Computed band gap, mean nearest-neighbour distance and formation energy, crystals of two elements

Calculations with PBE in ABINIT 10.8.3 gave the band gap, mean nearest-neighbour distance and formation energy shown below for 8 crystals of two elements. Unlike the other columns, the mean atomic mass is fixed by the formula alone.

\begin{tabular}{lrrrr}
\hline
crystal & band gap (eV) & mean nearest-neighbour distance (Å) & formation energy (eV/atom) & mean atomic mass (u) \\
\hline
HfNb5 (P2/m) & 0.0 & 2.8457 & 0.03 & 107.2 \\
AlAg (WC type) & 0.0 & 2.8066 & -0.05 & 67.4 \\
AlP (WC type) & 0.0 & 2.5660 & -0.15 & 29.0 \\
AlSb (wurtzite) & 0.9 & 2.6922 & -0.17 & 74.4 \\
B6As (R-3m) & 2.6 & 1.7899 & -0.17 & 20.0 \\
TaRu (CsCl type) & 0.0 & 2.7489 & -0.27 & 141.0 \\
HfC (zinc blende) & 0.3 & 2.1836 & -0.36 & 95.3 \\
AlN (rock salt) & 4.5 & 2.0351 & -1.25 & 20.5 \\
\hline
\end{tabular}

The band gap and the mean nearest-neighbour distance tend to move in opposite directions. Where the band gap is larger, the mean nearest-neighbour distance is mostly smaller. Compare AlSb and AlP. The band gap is 0.9 eV for AlSb and 0.0 eV for AlP, and the mean nearest-neighbour distance is 2.6922 Å for AlSb and 2.5660 Å for AlP. The crystal with the larger band gap thus has the larger mean nearest-neighbour distance, against the tendency.